## Density and volume per atom in crystals of space group P-3m1 that contain phosphorus

For 9 crystals of space group P-3m1 that contain phosphorus, density and volume per atom were calculated with PBE, using VASP 6.6.1. The results are collected below. Mean atomic masses are taken from the formulas, not from the calculations. Compared with measurements, PBE tends to give slightly larger volumes and therefore slightly lower densities.

```
crystal  density (g/cm³)  volume per atom (Å³)  mean atomic mass (u)
Pt3P2              13.33                 16.12                   129
TaTl3P2             9.25                 25.62                   143
GaHgP2              7.13                 19.35                    83
BaCa2P2             2.99                 31.00                    56
GaP                 4.20                 19.93                    50
P2C3                3.44                  9.47                    20
Hg3P2               9.69                 22.75                   133
YTaP2               7.08                 19.47                    83
Ga3P2               4.49                 20.06                    54
```

For most crystals, the higher the density, the higher the mean atomic mass. Pt3P2 and TaTl3P2 go against this. Pt3P2 has the higher density (13.33 g/cm³ against 9.25 g/cm³), yet its mean atomic mass, 129 u, is lower than that of TaTl3P2, 143 u. Although the atoms of TaTl3P2 are heavier than those of Pt3P2, TaTl3P2 is less dense. The reason is its larger volume per atom, 25.62 Å³ compared with 16.12 Å³. Density is mean atomic mass divided by volume per atom, so the extra volume outweighs the extra mass. At 13.33 g/cm³, the density of Pt3P2 is the highest in the table. At 2.99 g/cm³, that of BaCa2P2 is the lowest.